Calculated ionisation energy, electron affinity and band gap of films with (100) faces

For 11 films with (100) faces, the table gives the ionisation energy, electron affinity and band gap. These are calculated values, obtained with HSE06@PBE in GPAW 26.7.0. All calculations start from structures relaxed with PBEsol.

| crystal | crystal structure | film | ionisation energy (eV) | electron affinity (eV) | band gap (eV) |
|---|---|---|---|---|---|
| BaLiGaP2(100) | I-4m2 | 7.9 Å | 4.23 | 3.5 | 0.7 |
| Sr4As2O(100) | I4/mmm | 9.6 Å | 2.98 | 2.0 | 1.0 |
| LaBiSe2O(100) | P4/nmm | 8.2 Å | 5.55 | 4.0 | 1.5 |
| Bi2Se2O(100) | P4/nmm | 4.0 Å | 6.04 | 4.2 | 1.9 |
| Ba2ZrS4(100) | I4/mmm | 12.3 Å | 5.09 | 3.2 | 1.9 |
| GaInS2(100) | Pmn2_1 | 7.5 Å | 6.41 | 4.3 | 2.1 |
| ZnCdO2(100) | Pmn2_1 | 8.5 Å | 7.14 | 4.9 | 2.2 |
| Zn2TeSe(100) | Pmn2_1 | 6.2 Å | 6.19 | 3.2 | 3.0 |
| SnSiO4(100) | P-42_1m | 4.5 Å | 9.33 | 4.9 | 4.5 |
| LaTaSi2O8(100) | I-4m2 | 6.9 Å | 8.42 | 3.3 | 5.1 |
| ZrHfO4(100) | P2_1 | 5.0 Å | 8.40 | 3.3 | 5.1 |

As a rule, the band gap is larger where the ionisation energy is higher, with some exceptions. The trend does not hold for SnSiO4(100) and ZrHfO4(100). With 9.33 eV against 8.40 eV, SnSiO4(100) has the higher ionisation energy, and still its band gap, at 4.5 eV, is smaller than that of ZrHfO4(100), at 5.1 eV.